For each of 14 crystals that contain selenium, the table gives the maximum zone-centre phonon frequency without LO shift and Young's modulus as calculated with PET-OMat-S+D3(BJ) in UPET 0.3.1.

\begin{tabular}{lrr}
\hline
crystal & max. phonon at Γ, no LO shift (cm⁻¹) & Young's modulus (GPa) \\
\hline
InSb3Te4Se2 (Cm) & 175 & 38.22 \\
GeSn2Se6 (C2/m) & 252 & 37.98 \\
AsPTeSe2 (Cm) & 317 & 54.24 \\
BaSe3 (P4/mbm) & 174 & 58.56 \\
Cd5Te4Se (I-4) & 175 & 33.46 \\
BiSbSe2I2 (Pmn2\_1) & 205 & 27.10 \\
Sn2Se3S (Cm) & 286 & 48.78 \\
In4Bi2Te8Se (Cm) & 157 & 33.11 \\
ZrHf2SeS5 (Cm) & 331 & 67.51 \\
SnSb2Te2Se2 (R3m) & 178 & 41.11 \\
WMoTeSe3 (Pmn2\_1) & 322 & 87.39 \\
WMoSe3S (P2\_1/m) & 409 & 85.47 \\
Sn3Se2S4 (P-1) & 317 & 52.36 \\
Ge3SeS5 (P3m1) & 406 & 52.39 \\
\hline
\end{tabular}

WMoSe3S has the highest maximum zone-centre phonon frequency without LO shift in the table, 409 cm⁻¹. The lowest is that of In4Bi2Te8Se, 157 cm⁻¹. The table shows a broad positive relation between maximum zone-centre phonon frequency without LO shift and Young's modulus: a higher maximum zone-centre phonon frequency without LO shift usually accompanies a higher Young's modulus. Counter to this, GeSn2Se6 combines a higher maximum zone-centre phonon frequency without LO shift than BaSe3 (252 cm⁻¹ against 174 cm⁻¹) with a lower Young's modulus (37.98 GPa against 58.56 GPa).